This entry holds the Young's modulus, elastic constant C33, minimum optical phonon frequency and elastic constant C44 of 6 crystals that contain aluminium, as calculated with PBE+D3 in SIESTA.

```
crystal	structure	Young's modulus (GPa)	C33 (GPa)	min. optical phonon at Γ (cm⁻¹)	C44 (GPa)
AlGaSbAs	P3m1	85.31	126.7	49.73	27
AlGaSbP	P3m1	91.34	139.9	60.03	28
Al5As3P2	R3m	108.47	151.3	55.18	38
Al2AsP	R3m	108.80	151.9	87.97	38
Al2PN	R3m	141.07	282.3	151.72	55
AlN	wurtzite	297.74	358.4	237.97	111
```

There is a tendency for minimum optical phonon frequency and elastic constant C33 to go up together, with some exceptions. For AlGaSbP and Al5As3P2 the order is different: AlGaSbP has the higher minimum optical phonon frequency (60.03 cm⁻¹ versus 55.18 cm⁻¹), while its elastic constant C33 (139.9 GPa) is lower than that of Al5As3P2 (151.3 GPa). For the 3 entries that contain arsenic, the mean minimum optical phonon frequency is 64.29 cm⁻¹. The remaining entries give 149.91 cm⁻¹.